**Distance to the site's neighbours and change in volume per atom calculated for oxygen-doped crystals**

The table below gives the distance to the site's neighbours and change in volume per atom for 11 oxygen-doped crystals. All values were obtained from PBEsol calculations carried out in VASP.

```
crystal     crystal structure                     defect  mean distance to neighbours (Å)  change in volume (%)
TaN                     P-62m  O-doped, cell of 36 atoms                             2.17                 0.134
Al3P2N                   C222  O-doped, cell of 24 atoms                             2.06                 0.459
ZrTiN                  Pmn2_1  O-doped, cell of 24 atoms                             2.18                −0.144
TiMo3CN3                 P3m1  O-doped, cell of 32 atoms                             2.21                 0.010
AlGa5N6                  P3m1  O-doped, cell of 48 atoms                             2.00                 0.907
ScAl2GaAs4             I4/mmm  O-doped, cell of 32 atoms                             2.42                −1.254
ZrHfTiN3                 P3m1  O-doped, cell of 24 atoms                             2.27                 0.250
Y2Sc3N5                  C2/m  O-doped, cell of 30 atoms                             2.36                −0.528
Hf3AlN                   Cmcm  O-doped, cell of 30 atoms                             2.26                −0.208
ZnSiN2                    R3m  O-doped, cell of 28 atoms                             2.03                 1.760
ZrHfC2                   R-3m  O-doped, cell of 28 atoms                             2.36                −0.286
```

Of all entries, the change in volume per atom is largest for O-doped ZnSiN2, at 1.760 %, and smallest for O-doped ScAl2GaAs4, at −1.254 %. In general, the distance to the site's neighbours decreases as the change in volume per atom increases, so that a larger change in volume per atom mostly goes with a smaller distance to the site's neighbours. For O-doped ZrHfTiN3 and O-doped ZrTiN the trend is reversed: O-doped ZrHfTiN3 has the larger change in volume per atom of the two (0.250 % against −0.144 %), while its distance to the site's neighbours is larger (2.27 Å against 2.18 Å).